This table holds 7 crystals that contain titanium. For each one it gives the Poisson's ratio, elastic constant C33 and c-axis product of resistivity and mean free path, as calculated with PBEsol in VASP.

```
crystal   structure  Poisson's ratio  C33 (GPa)  c-axis product of resistivity and mean free path (×10⁻¹⁶ Ω m²)
TiWN         P4/nmm             0.31     343.57                                                          39.229
MgTiPt2      P4/mmm             0.28     249.64                                                          10.262
TiAlAg         I4mm             0.28     165.11                                                          19.142
TiTaMoP3       P3m1             0.25     392.18                                                          21.767
TiMoN2        P-6m2             0.22     767.69                                                          59.808
ZrTiC2       P4/mmm             0.21     518.55                                                          24.683
Hf2TiC3      I4/mmm             0.21     549.05                                                          29.360
```

Of all crystals here, TiMoN2 has the largest c-axis product of resistivity and mean free path. Its value is 59.808 ×10⁻¹⁶ Ω m². The smallest c-axis product of resistivity and mean free path belongs to MgTiPt2, with 10.262 ×10⁻¹⁶ Ω m². As a rule, the elastic constant C33 is higher where the c-axis product of resistivity and mean free path is larger. The rule does not always hold. Among the departures from this tendency is TiWN. Its c-axis product of resistivity and mean free path of 39.229 ×10⁻¹⁶ Ω m² exceeds the 24.683 ×10⁻¹⁶ Ω m² of ZrTiC2, whereas its elastic constant C33 (343.57 GPa) is lower than the 518.55 GPa found for ZrTiC2.